Overview of defect formation energy, maximum shift of a host atom and outward shift of the neighbours in point defects in crystals that contain aluminium

UPET calculations at the PET-OMat-S level provide the defect formation energy, maximum shift of a host atom and outward shift of the neighbours listed here for 8 point defects in crystals that contain aluminium.

```
crystal,crystal structure,defect,defect formation energy (eV),max. shift of a host atom (Å),mean outward shift of neighbours (Å)
AlIn2As3,I-4m2,"As-on-In antisite, cell of 30 atoms",1.432,0.045,-0.027
AlP,wurtzite,"Al vacancy, cell of 35 atoms",5.247,0.083,-0.019
YAl2,cubic Laves,"Y-on-Al antisite, cell of 24 atoms",3.597,0.084,0.084
AlAg3,Cu3Au type,"Ag vacancy, cell of 31 atoms",0.567,0.087,-0.050
AlSb,zinc blende,"Al-on-Sb antisite, cell of 32 atoms",1.941,0.095,-0.095
Al3GaAs3P,R3m,"Al-on-As antisite (next to 3 Al and 1 Ga), cell of 32 atoms",3.044,0.102,0.086
GaAlP2,R3m,"Al-on-P antisite (next to 3 Ga and 1 P), cell of 28 atoms",1.785,0.144,0.126
Al3Sb2As,P3m1,"Sb vacancy (site 4 of 4), cell of 35 atoms",3.020,0.422,-0.377
```

With 0.126 Å, the Al-on-P antisite in GaAlP2 has the largest outward shift of the neighbours listed, while the Sb vacancy in Al3Sb2As has the smallest at −0.377 Å. There is no clear link between outward shift of the neighbours and defect formation energy among these crystals. The 3 crystals that contain phosphorus have a mean outward shift of the neighbours of 0.064 Å, the others one of −0.093 Å.

Neutral defects are assumed throughout, and the energies are for exchange of atoms with the pure elements.